**Distance to the site's neighbours and change in volume per atom of point defects in crystals that contain gallium**

Here we look at 13 point defects in crystals that contain gallium. The table shows their distance to the site's neighbours and change in volume per atom. We calculated these values with PBEsol, using VASP 6.6.1.

```
crystal	crystal structure	defect	mean distance to neighbours (Å)	change in volume (%)
Ga3SbAsP	P3m1	Si-doped, cell of 24 atoms	2.374	-2.85
LuGa3	Cu3Au type	12.5% Ta	2.864	-1.66
AlGa3Sb4	Amm2	As-doped, cell of 32 atoms	2.508	-1.23
Ga4As3P	R3m	6.25% Zn	2.407	-0.32
Ti5Ga3	P6_3/mcm	8.33% Zn	2.759	-0.12
GaIn4As5	R3m	Ge-doped, cell of 30 atoms	2.588	-0.02
GaAlN2	P3m1	16.7% Si	1.859	0.16
Ga2SbP	P-4m2	12.5% Ge	2.385	0.35
Ga2In3Sb5	Cm	Si-doped, cell of 30 atoms	2.641	0.37
AlGaInAs3	P3m1	25% Si	2.446	0.42
Al2Ga2AsP3	Fmm2	Sn-doped, cell of 32 atoms	2.560	1.52
Ga2InBAs4	Pm	Sn-doped, cell of 32 atoms	2.680	1.88
AlGa3P2N2	P3m1	S-doped, cell of 32 atoms	2.417	4.31
```

The change in volume per atom is largest for S-doped AlGa3P2N2. Its value is 4.31 %. The change in volume per atom is smallest for Si-doped Ga3SbAsP. Its value is −2.85 %. The distance to the site's neighbours does not rise or fall in any clear way with the change in volume per atom. For these crystals, the two seem unrelated.